# Crystals of three elements: volume per atom and formation energy

Listed below are 9 crystals of three elements together with their volume per atom and formation energy. The values come from PBE calculations performed in VASP 6.6.1. The mean atomic mass given in the table is derived from the composition alone.

```
crystal        structure  mean atomic mass (u)  volume per atom (Å³)  formation energy (eV/atom)
NbNiGe              Pnma                 74.74                  14.5                      -0.498
TiMoN2                Cc                 42.96                   9.9                      -0.990
CaGaSi3             Fmm2                 38.81                  19.3                      -0.124
DyNi4As2        P4_2/mnm                 78.16                  14.1                      -0.628
Sm2Mn2Fe15          R-3m                 65.70                  13.1                       0.040
Tb5Co2Pb          I4/mcm                139.96                  25.1                      -0.273
V2As2P              C2/m                 56.54                  15.9                      -0.420
RbLiSe      half-Heusler                 57.13                  33.7                      -0.873
SmMn6Ge6          P6/mmm                 70.44                  14.8                      -0.288
```

The highest formation energy in the table belongs to Sm2Mn2Fe15 (0.040 eV/atom), and the lowest to TiMoN2 (-0.990 eV/atom). Within this table, knowing the formation energy of a crystal gives little indication of its volume per atom.